Crystals of space group I-4m2 that contain oxygen with their calculated lattice parameter c, band gap and formation energy

This table gives calculated lattice parameter c, band gap and formation energy for 6 crystals of space group I-4m2 that contain oxygen. The method is PW91, and the calculations were done in SIESTA. No calculation lies behind the mean atomic mass. It follows directly from the formula.

```
crystal    mean atomic mass (u)  c (Å)  band gap (eV)  formation energy (eV/atom)
Li2NiAuO4                  41.7   8.55          0.000                      -0.991
LiCr4BiO8                  39.4   8.55          1.302                      -2.009
MnCoCu2O4                  38.1   9.17          0.000                      -0.859
LiCr4SbO8                  33.2   8.47          1.039                      -2.001
LiCr4AsO8                  29.8   8.36          0.992                      -1.989
Li2MnCoO4                  24.0   8.34          0.000                      -1.727
```

- Among these crystals, MnCoCu2O4 has the largest lattice parameter c (9.17 Å) and Li2MnCoO4 the smallest lattice parameter c (8.34 Å).
- The mean atomic mass mostly follows the lattice parameter c. A larger lattice parameter c usually comes with a higher mean atomic mass.
- Not every crystal fits. MnCoCu2O4 has the larger lattice parameter c (9.17 Å, against 8.55 Å for Li2NiAuO4) but the lower mean atomic mass (38.1 u, against 41.7 u).
- Down the group, the lattice parameter c rises at each step: LiCr4AsO8 8.36 Å, LiCr4SbO8 8.47 Å, LiCr4BiO8 8.55 Å.